For 10 crystals that contain aluminium, the volume per atom, density and band gap given here were obtained from calculations with r2SCAN, performed in the unnamed code. The mean atomic mass requires no calculation of the crystal, since it is fixed by the chemical formula.

| crystal | structure | volume per atom (Å³) | density (g/cm³) | mean atomic mass (u) | band gap (eV) |
|---|---|---|---|---|---|
| AlPd8 | I4/mmm | 14.7 | 11.022 | 98 | 0.00 |
| Al2GaIn2Sb5 | R3m | 31.6 | 5.060 | 96 | 0.24 |
| Al2In2BiAs3 | Amm2 | 27.7 | 5.373 | 90 | 0.00 |
| LaAl3Pd2 | P6/mmm | 18.6 | 6.446 | 72 | 0.00 |
| AlPd | CsCl type | 14.2 | 7.792 | 67 | 0.00 |
| Al3Sb2N | P3m1 | 22.7 | 4.125 | 56 | 0.00 |
| ScAlGa4In2S12 | P1 | 20.8 | 3.852 | 48 | 1.34 |
| InAlN2 | R3m | 12.9 | 5.460 | 42 | 1.24 |
| Al2AsP | Ima2 | 21.7 | 3.061 | 40 | 1.62 |
| NaMgAlS3 | C2/c | 21.1 | 2.239 | 28 | 2.86 |

The band gap and the density vary largely in opposite directions: a larger band gap usually coincides with a lower density. A counterexample is provided by InAlN2 and Al3Sb2N. With a band gap of 1.24 eV, InAlN2 exceeds the 0.00 eV of Al3Sb2N in this respect, yet its density is higher: 5.460 g/cm³, as opposed to 4.125 g/cm³ for Al3Sb2N. The 3 crystals that contain palladium have a mean band gap of 0.00 eV, while the remaining crystals have a mean of 1.04 eV.